Values of minimum direct gaps for crystals of four elements

We calculated minimum direct gaps for 10 crystals of four elements. The method was PBE0@PBE and the program was GPAW 26.7.0. The results are collected in the table below. The atomic positions and cell shapes had already been relaxed with r2SCAN. The present calculations start from those structures. The mean atomic mass follows from the formula alone. No calculation of the crystal is needed for it.

```
crystal              minimum direct gap (eV)  mean atomic mass (u)
Sr2Zr3SnO9 (P4/mmm)                    4.752                    47
KAlSiO4 (P31c)                         7.133                    23
Hf2GeSnO8 (Cmmm)                       4.557                    56
SrCa3Zn2As4 (Amm2)                     1.765                    64
Ca6Bi3Br2Cl (P31m)                     2.250                    89
CdPbSeS (Pmm2)                         2.582                   108
Ca2ZrSnO6 (I4/m)                       6.756                    39
AlGaInP3 (Cm)                          3.068                    51
CdMoSnO6 (P312)                        4.584                    47
Tl2GeSnCl6 (Pm)                        4.510                    81
```

For the minimum direct gap, the two ends of the range are KAlSiO4 and SrCa3Zn2As4. KAlSiO4 sits at the top with 7.133 eV, and SrCa3Zn2As4 sits at the bottom with 1.765 eV. The mean atomic mass and the minimum direct gap tend to move in opposite directions. A crystal with a higher mean atomic mass usually has a smaller minimum direct gap.

Not every pair fits. Compare CdPbSeS (mean atomic mass 108 u, minimum direct gap 2.582 eV) with SrCa3Zn2As4 (mean atomic mass 64 u, minimum direct gap 1.765 eV). The mean atomic mass is higher for CdPbSeS, and yet the minimum direct gap is larger. Of the crystals in the table, 5 contain oxygen. These have a mean minimum direct gap of 5.556 eV. The other crystals have a mean of 2.835 eV.